Computed band gap and lattice parameter a for crystals of space group P3m1 that contain phosphorus

Listed here are 11 crystals of space group P3m1 that contain phosphorus together with their band gap and lattice parameter a, which were computed with LDA using GPAW 26.7.0.

| crystal | band gap (eV) | a (Å) |
|---|---|---|
| Al5BPN5 | 1.49 | 3.107 |
| SiGeP2 | 0.93 | 3.534 |
| Al2PN | 0.00 | 3.433 |
| Al2GaSb2P | 0.18 | 4.146 |
| Al2SbP | 0.34 | 4.059 |
| Ga2PN | 0.00 | 3.497 |
| TiPI | 0.56 | 3.605 |
| Al2BP3 | 0.80 | 3.614 |
| Ga3SbP2 | 0.00 | 3.987 |
| Al6As5P | 1.26 | 3.962 |
| GaBAsP | 0.00 | 3.538 |

SiGeP2 and GaBAsP have nearly the same lattice parameter a, 3.534 Å and 3.538 Å, but clearly different values of the band gap, 0.93 eV and 0.00 eV. The lattice parameter a and the band gap show no clear relation to each other in this table. The 4 crystals that contain gallium have a mean band gap of 0.04 eV, while the remaining ones average 0.77 eV. The band gaps obtained with LDA are, as a rule, smaller than those found by measurement.